### Data for films with (11-20) faces: calculated surface energy, work function, mean nearest-neighbour distance and maximum atomic spin moment

Listed here are 7 films with (11-20) faces with their surface energy, work function, mean nearest-neighbour distance and maximum atomic spin moment. These are calculated values, obtained with PBEsol in the unnamed plane-wave code, not measurements.

```
crystal           crystal structure   film  surface energy (J/m²)  work function (eV)  mean nearest-neighbour distance (Å)  max. spin moment of an atom (μB)
MgZnCuO3(11-20)                P3m1  8.0 Å                   1.04               4.913                               1.8940                             0.543
Cr2Te3(11-20)                   R-3  6.8 Å                   0.64               4.912                               2.6236                             3.076
MnSb(11-20)               NiAs type  4.0 Å                   0.93               4.528                               2.5997                             3.020
FeCoNi(11-20)                  P3m1  4.9 Å                   2.71               4.415                               2.3683                             2.880
FeCo3(11-20)                  P-6m2  7.4 Å                   2.75               4.357                               2.3665                             2.830
MgMnMo2N4(11-20)              P-3m1  4.3 Å                   2.98               4.116                               1.9665                             2.116
CeNiAs(11-20)              P6_3/mmc  8.1 Å                   1.57               3.483                               2.4959                             0.792
```

Of the crystals listed, MgMnMo2N4(11-20) has the highest surface energy, at 2.98 J/m², and Cr2Te3(11-20) has the lowest surface energy, at 0.64 J/m². The work function and the surface energy tend to run in opposite directions here. Where the work function is larger, the surface energy is mostly lower. Compare FeCo3(11-20) with CeNiAs(11-20): the work function of FeCo3(11-20) is larger (4.357 eV against 3.483 eV), while its surface energy is higher (2.75 J/m² against 1.57 J/m²). This runs against the tendency.